Calculated band gaps for crystals that contain zirconium

We now look at 8 crystals that contain zirconium. Their band gaps, as given below, come from PBE0@PBE calculations carried out in GPAW. The crystal structures used here had been relaxed beforehand with PBEsol. The mean atomic mass is not a calculated result. It follows directly from the chemical formula.

| crystal | structure | band gap (eV) | mean atomic mass (u) |
|---|---|---|---|
| BaZr2SnO6 | P4/mmm | 4.6 | 53.45 |
| Ba2ZrHfO6 | P4/mmm | 5.9 | 64.04 |
| ZrSi2N4 | P2_1/m | 4.0 | 29.06 |
| BaSrZr2O6 | I-42m | 6.2 | 50.34 |
| Sr2ZrHfO6 | P4/mcc | 6.5 | 54.09 |
| SrZr2PbO6 | I-42m | 5.5 | 57.33 |
| ZrHfS4 | Pc | 2.2 | 66.33 |
| BaZrHfSnO6 | Fmm2 | 4.9 | 62.17 |

In this table, the band gap and the mean atomic mass show no clear relation to each other. If we separate out the 3 crystals that contain strontium, their band gap averages 6.1 eV. For the rest, the average is 4.3 eV.